**Table of calculated density of states near the Fermi level and maximum atomic spin moment for point defects in crystals that contain cobalt**

Calculations with LDA, carried out in SIESTA, provided the density of states near the Fermi level and maximum atomic spin moment of the 19 point defects in crystals that contain cobalt given in the table. All calculations were performed on structures previously relaxed with PBEsol.

```
crystal      crystal structure                                             defect  DOS within 0.4 eV of the Fermi level (states/eV per atom)  max. spin moment of an atom (μB)
CoNiSi4                   R-3m  Co-on-Si antisite (4-fold site), cell of 24 atoms                                                       0.40                              0.96
Al5CoW2                 P4/mmm                         Ga-doped, cell of 32 atoms                                                       0.53                              1.16
FeCoB2                  Pmn2_1                                             25% Al                                                       0.54                              0.35
MnCo2Sn                Heusler                                           12.5% Ga                                                       0.54                              3.21
AlFeCo2                 P4/mmm                                           12.5% Mo                                                       0.70                              2.66
CaCo2As2                I4/mmm                As-on-Co antisite, cell of 25 atoms                                                       0.71                              0.53
CoNiO2                    R-3m                         Bi-doped, cell of 28 atoms                                                       0.73                              0.18
CoO                       R-3m                       Co vacancy, cell of 27 atoms                                                       0.95                              2.25
Co2Cu                    P-3m1                                           12.5% Fe                                                       0.97                              2.21
ZrVCoSi2                 I-4m2                                             25% Ge                                                       0.98                              0.81
FeCo2B                    Pnma                                           12.5% Mn                                                       1.03                              2.47
Co2Pt                CdI2 type                                           11.1% Cu                                                       1.06                              1.73
Co2Pd                     Immm                                             10% Ni                                                       1.12                              1.70
CoNiPd                    P3m1                                             25% Mn                                                       1.21                              3.15
Fe6Co2Ni3Pt               Amm2                                           8.33% Ru                                                       1.21                              2.54
TiCo3               Cu3Au type                         Mo-doped, cell of 32 atoms                                                       1.28                              0.00
FeCoNi                    P3m1                         Pt-doped, cell of 27 atoms                                                       1.31                              2.34
CoPt                    P4/mmm                                           6.25% Ir                                                       1.31                              1.74
Co3Si                 P6_3/mmc                         Mn-doped, cell of 24 atoms                                                       1.34                              1.77
```

With 3.21 μB, MnCo2Sn with 12.5% Ga has the largest maximum atomic spin moment of all crystals in the table, whereas the maximum atomic spin moment of Mo-doped TiCo3 is smallest, at 0.00 μB. When the crystals are compared by density of states near the Fermi level, no consistent trend in the maximum atomic spin moment is observed. The density of states near the Fermi level of Ga-doped Al5CoW2 is 0.53 states/eV per atom, close to the 0.54 states/eV per atom of MnCo2Sn with 12.5% Ga, whereas the maximum atomic spin moment is 1.16 μB for Ga-doped Al5CoW2 and 3.21 μB for MnCo2Sn with 12.5% Ga.